### Films with (110) faces compared by mean nearest-neighbour distance and work function

The following table collects calculated mean nearest-neighbour distance and work function for 7 films with (110) faces. We obtain them with PBE in Quantum ESPRESSO.

| crystal | crystal structure | film | mean nearest-neighbour distance (Å) | work function (eV) |
|---|---|---|---|---|
| Al5Ni3Cu2(110) | P4/mmm | 8.3 Å | 2.4825 | 4.7 |
| Zn2NiCu(110) | P4/mmm | 7.7 Å | 2.4988 | 4.5 |
| TiNiWMo(110) | F-43m | 4.4 Å | 2.4927 | 4.3 |
| MnNi2Sn(110) | Heusler | 4.3 Å | 2.5164 | 4.3 |
| Li3Al5Cd2(110) | – | 11 Å, Cd at the surface | 2.7498 | 3.8 |
| ScSe(110) | – | 12 Å, Se at the surface | 2.6700 | 3.1 |
| Cs2K(110) | – | 11 Å, Cs at the surface | 4.5392 | 2.2 |

In most cases, a crystal with a larger mean nearest-neighbour distance shows a smaller work function. The tendency does not hold for Zn2NiCu(110) and TiNiWMo(110). Although Zn2NiCu(110) has a larger mean nearest-neighbour distance (2.4988 Å against 2.4927 Å), its work function is larger than that of TiNiWMo(110) (4.5 eV against 4.3 eV). The smallest work function belongs to Cs2K(110) (2.2 eV), the largest work function to Al5Ni3Cu2(110) (4.7 eV). Crystals that contain nickel, 4 in this table, reach a mean work function of 4.5 eV, while the others average 3.0 eV.